# Computed quasiparticle mass enhancement and maximum lasting d-shell moment of crystals that contain zirconium

This table gives the quasiparticle mass enhancement and maximum lasting d-shell moment of 19 crystals that contain zirconium. The values come from PBEsol+DMFT calculations run in w2dynamics. Atomic positions and cells were relaxed beforehand with PBEsol. The calculations assume a paramagnet at 600 K.

| crystal | mass enhancement | max. lasting moment of a d shell (μB) |
|---|---|---|
| Zr3Al3Ag2Pd (P-62m) | 1.0 | 0.020 |
| Zr3Al3PdRh2 (P-62m) | 1.0 | 0.023 |
| Zr2HfTiN2 (Amm2) | 1.1 | 0.072 |
| ZrGa5Co (P4/mmm) | 1.1 | 0.075 |
| ZrTiNbN3 (Imm2) | 1.1 | 0.108 |
| ZrTi (WC type) | 1.1 | 0.127 |
| ZrHfTiN3 (Imm2) | 1.1 | 0.148 |
| ZrTi (P-6m2) | 1.1 | 0.156 |
| ZrWMoN3 (Imm2) | 1.1 | 0.157 |
| ZrV3C4 (Pm-3m) | 1.2 | 0.172 |
| ZrVMoN3 (Imm2) | 1.2 | 0.218 |
| ZrTaV4 (I-4m2) | 1.2 | 0.281 |
| ZrTaV4 (F-43m) | 1.2 | 0.283 |
| ZrTaV4 (I2_12_12_1) | 1.2 | 0.291 |
| Zr2HfNbS8 (C222) | 1.1 | 0.298 |
| ZrTaV4 (Pmma) | 1.2 | 0.305 |
| ZrFePb (Ima2) | 1.4 | 0.469 |
| ZrCrMoN3 (Imm2) | 1.4 | 0.576 |
| Zr2HfVS8 (C222) | 1.8 | 1.057 |

In most cases, the crystal with the larger quasiparticle mass enhancement also has the larger maximum lasting d-shell moment. Some pairs break this pattern. ZrV3C4 and Zr2HfNbS8 go against this tendency. ZrV3C4 has the larger quasiparticle mass enhancement of the two (1.2 against 1.1). Yet its maximum lasting d-shell moment is smaller (0.172 μB against 0.298 μB). The largest maximum lasting d-shell moment in the table belongs to Zr2HfVS8, at 1.057 μB. The smallest belongs to Zr3Al3Ag2Pd, at 0.020 μB. Whether all of these crystals can be produced is not settled by these calculations. Some are known only as computed structures.